The table below lists the refractive index and band gap of 12 crystals that contain oxygen. I calculated all values with PBEsol in Quantum ESPRESSO 7.5. I used crystal structures that had already been relaxed with LDA.

```
crystal,long-wavelength refractive index,band gap (eV)
BaTiO3 (cubic perovskite),2.595,1.825
BaTiO3 (P4mm),2.524,1.849
BaTiO3 (Amm2),2.499,2.049
BaTiO3 (R3m),2.494,2.152
K2TaNbO6 (Fm-3m),2.423,1.839
AlAgO2 (R-3m),2.376,1.028
BaZrO3 (cubic perovskite),2.223,3.199
HfO2 (rutile),2.147,4.082
GeO2 (rutile),2.093,1.896
SiO2 (rutile),1.859,5.659
LiAlO2 (R-3m),1.763,6.718
MgO (zinc blende),1.753,3.695
```

I see a general tendency for the refractive index to be lower when the band gap is larger. It is a tendency, not a law. BaTiO3 (P4mm) and AlAgO2 break the pattern. With 1.849 eV, BaTiO3 (P4mm) has the larger band gap (against 1.028 eV for AlAgO2), while its refractive index of 2.524 is higher than the 2.376 of AlAgO2. The refractive indices range from 1.753 for MgO up to 2.595 for BaTiO3 (cubic perovskite).

I should mention that PBEsol usually gives band gaps smaller than those found by measurement.